I calculated the degree of spin polarisation near the Fermi level, net spin moment per atom and density of states near the Fermi level of 9 crystals that contain manganese with PBE in GPAW, and the table below lists the results. Mean atomic masses follow from the formulas and are given here only for comparison.

```
crystal              mean atomic mass (u)  degree of spin polarisation (%)  net moment per atom (μB)  DOS within 0.2 eV of the Fermi level (states/eV per atom)
MnFe2Pd3 (P4/mmm)                   80.98                               59                     1.826                                                       0.71
Mn4FeNi5 (P4/mmm)                   56.91                               57                     2.115                                                       0.72
Mn2ZnAl (P4/mmm)                    50.56                               49                     1.295                                                       0.70
BaMn2P2 (I4/mmm)                    61.83                               37                     0.576                                                       0.61
Mn2WB4 (Immm)                       48.14                               37                     0.492                                                       0.32
LaMnCuGe2 (I-4m2)                   80.53                               30                     0.711                                                       0.52
NbMnAs2 (P-3m1)                     74.42                               25                     0.728                                                       0.76
Mn3Fe3Sn2N2 (P-4m2)                 59.78                                5                     1.073                                                       0.84
CaMn5Ir2 (Amm2)                     87.40                                0                     2.337                                                       1.08
```

Of all entries, CaMn5Ir2 comes out with the largest net spin moment per atom (2.337 μB), while Mn2WB4 has the smallest (0.492 μB). I see the density of states near the Fermi level and the net spin moment per atom rising together in most cases: a crystal with a higher density of states near the Fermi level usually has a larger net spin moment per atom. Compare NbMnAs2 with MnFe2Pd3: the first has the higher density of states near the Fermi level (0.76 states/eV per atom against 0.71 states/eV per atom) and still the smaller net spin moment per atom (0.728 μB against 1.826 μB). Mean net spin moment per atom: 1.671 μB over the 3 crystals that contain iron, 1.023 μB over the rest.